This table gives maximum shift of a host atom and outward shift of the neighbours for 14 point defects in crystals that contain molybdenum. The values are not measured. They were calculated with MACE-MPA-0+D3(BJ), using MACE.

| crystal | crystal structure | defect | max. shift of a host atom (Å) | mean outward shift of neighbours (Å) |
|---|---|---|---|---|
| Mo4Te3SeS4 | Cm | Te-on-Mo antisite (next to 4 S and 2 Te), cell of 24 atoms | 0.45 | 0.18 |
| Mo4Te3Se4S | P3m1 | S vacancy, cell of 47 atoms | 0.17 | 0.11 |
| WMoSe2S2 | P3m1 | S-on-Mo antisite, cell of 24 atoms | 0.23 | 0.07 |
| Ba2Sr2RuMoO8 | Amm2 | Ba-on-Sr antisite (site 2 of 2), cell of 28 atoms | 0.08 | 0.05 |
| WMo3Se2S6 | P-6m2 | S vacancy (site 2 of 3), cell of 35 atoms | 0.16 | 0.02 |
| WMoTeS3 | P3m1 | Te vacancy (site 2 of 2), cell of 35 atoms | 0.06 | 0.01 |
| Mo2TeS3 | P3m1 | S vacancy (site 1 of 3), cell of 23 atoms | 0.05 | 0.01 |
| Mo2SeS3 | Pmn2_1 | S vacancy (site 3 of 3), cell of 23 atoms | 0.09 | 0.00 |
| WMoTe2S2 | P3m1 | Te vacancy (next to 3 Mo), cell of 23 atoms | 0.11 | -0.03 |
| Mo2TeSe3 | Pmn2_1 | Te-on-Se antisite (site 2 of 3), cell of 24 atoms | 0.10 | -0.03 |
| WMoSe3S | P3m1 | Se-on-S antisite, cell of 24 atoms | 0.09 | -0.06 |
| W3MoS8 | Imm2 | W vacancy (site 2 of 2), cell of 23 atoms | 0.11 | -0.08 |
| W3MoSe8 | Pmm2 | W vacancy (site 1 of 3), cell of 23 atoms | 0.28 | -0.10 |
| MoSeS | P-3m1 | Mo vacancy (next to 6 Se), cell of 35 atoms | 0.17 | -0.16 |

The outward shift of the neighbours is largest for the Te-on-Mo antisite in Mo4Te3SeS4, at 0.18 Å, and smallest for the Mo vacancy in MoSeS, at -0.16 Å. In this table, the maximum shift of a host atom and the outward shift of the neighbours show no clear relation.